## Calculated lattice parameter a and Fermi velocity of crystals of space group R-3m

For 16 crystals of space group R-3m, the table gives the lattice parameter a and Fermi velocity as calculated with PW91 in SIESTA.

| crystal | a (Å) | mean Fermi velocity (×10⁵ m/s) |
|---|---|---|
| In2SeN | 3.74 | 9.2 |
| FePd | 2.72 | 3.7 |
| NbRu | 2.89 | 4.1 |
| AlCu | 2.77 | 9.8 |
| TiAlC2 | 3.09 | 4.6 |
| Hg2SeS | 4.02 | 4.6 |
| TlAuO2 | 3.44 | 3.2 |
| ScGaP2 | 3.72 | 4.8 |
| HfAlC2 | 3.24 | 4.6 |
| IrRu | 2.71 | 6.8 |
| CoPd | 2.68 | 3.4 |
| ZrAlC2 | 3.27 | 4.4 |
| CoRh | 2.65 | 3.5 |
| RuSi | 2.86 | 6.0 |
| HfTaC2 | 3.22 | 7.4 |
| NbMoN2 | 3.14 | 5.2 |

AlCu shows the highest Fermi velocity in the table, at 9.8 ×10⁵ m/s, while TlAuO2 has the lowest, at 3.2 ×10⁵ m/s. Sorting by Fermi velocity does not bring the lattice parameter a values into any clear order. We see no steady trend of the Fermi velocity in the series TiAlC2 4.6 ×10⁵ m/s, ZrAlC2 4.4 ×10⁵ m/s, HfAlC2 4.6 ×10⁵ m/s, although only one element moves down its group.